Computed formation energy and lattice parameter b of selected crystals of space group Pm

The following formation energy and lattice parameter b of 14 crystals of space group Pm come from calculations I ran in VASP with MS2.

| crystal | formation energy (eV/atom) | b (Å) |
|---|---|---|
| K2Y2S3O | −2.2203 | 3.881 |
| Rb2Y2S3O | −2.1869 | 3.904 |
| Cs2Y2S3O | −2.1649 | 3.925 |
| Y2Tl2S3O | −1.8089 | 3.835 |
| Si5SnN8 | −0.8544 | 2.980 |
| MgCdHg2SeS3 | −0.5774 | 4.185 |
| Bi4Se4I3Br | −0.4957 | 4.167 |
| Si3Sn3N8 | −0.3638 | 3.129 |
| Al3GaSb2As2 | −0.3531 | 4.181 |
| Si3Ge5 | 0.0265 | 3.947 |
| SiSn5N8 | 0.0444 | 3.332 |
| Ge5Sn3 | 0.0918 | 4.242 |
| Si4GeSn2C5 | 0.2033 | 3.169 |
| Ge5Pb3 | 0.2168 | 4.045 |

The lattice parameter b ranges from 2.980 Å for Si5SnN8 to 4.242 Å for Ge5Sn3. The formation energy and the lattice parameter b do not follow each other in any clear way here. I cannot tell from these calculations whether every crystal listed can be made, and some are known only on paper.